Crystals that contain calcium: extinction coefficient at 589 nm, formation energy and density

This table records the extinction coefficient at 589 nm, formation energy and density calculated for 12 crystals that contain calcium. VASP was used with r2SCAN throughout.

```
crystal      structure  extinction coefficient at 589 nm  formation energy (eV/atom)  density (g/cm³)
CaMg2BiN        P4/mmm                             0.886                      -0.819            5.403
CaWSe4          I4_1/a                             1.363                      -0.827            5.294
Ca2Cu2AsP        P-6m2                             1.574                      -0.963            4.525
CaWS4           I4_1/a                             0.642                      -1.074            3.987
Ca12Si3SnO4      Im-3m                             0.813                      -1.682            2.920
Ca12SiSn3O4      Im-3m                             0.850                      -1.769            3.493
CaW2O6           P-31m                             0.008                      -2.412            7.128
CaHF            P4/nmm                             0.000                      -2.449            2.477
CaTa2Bi2O9      I4/mmm                             0.000                      -2.586            8.584
Ca4H3F5          P-43m                             0.000                      -2.897            2.664
CaNbVO6            P-1                             0.000                      -2.996            3.974
SrCaTi2O6       P4/mmm                             0.000                      -3.460            4.520
```

Where the formation energy was higher, the extinction coefficient at 589 nm was usually higher too. The tendency did not hold for CaMg2BiN and Ca2Cu2AsP. CaMg2BiN had a formation energy of -0.819 eV/atom and an extinction coefficient at 589 nm of 0.886, while Ca2Cu2AsP had -0.963 eV/atom and 1.574, so the higher formation energy came with the lower extinction coefficient at 589 nm.